The table lists the volume per atom and effective electron mass of 9 crystals of four elements, calculated with PBEsol in Quantum ESPRESSO.

```
crystal,structure,volume per atom (Å³),electron mass (mₑ)
Zn2CdHgS4,P3m1,22.0,0.102
In2GeSnO7,Cm,13.7,0.226
ScAlGa2O6,Cm,10.2,0.343
Cs5KTe2H2,I4/mmm,37.2,0.410
KScTi2O6,I-42m,10.8,1.256
BaSc2Si2O8,P-3,16.4,0.542
Zn2Al3GaO8,R-3m,9.7,0.318
Zn2Cd4Te5Se,Pmm2,31.1,0.060
SiGeSn2O8,Pmmm,10.5,0.222
```

The largest volume per atom belongs to Cs5KTe2H2 and the smallest volume per atom to Zn2Al3GaO8. No clear link between the volume per atom and the effective electron mass appears in these data.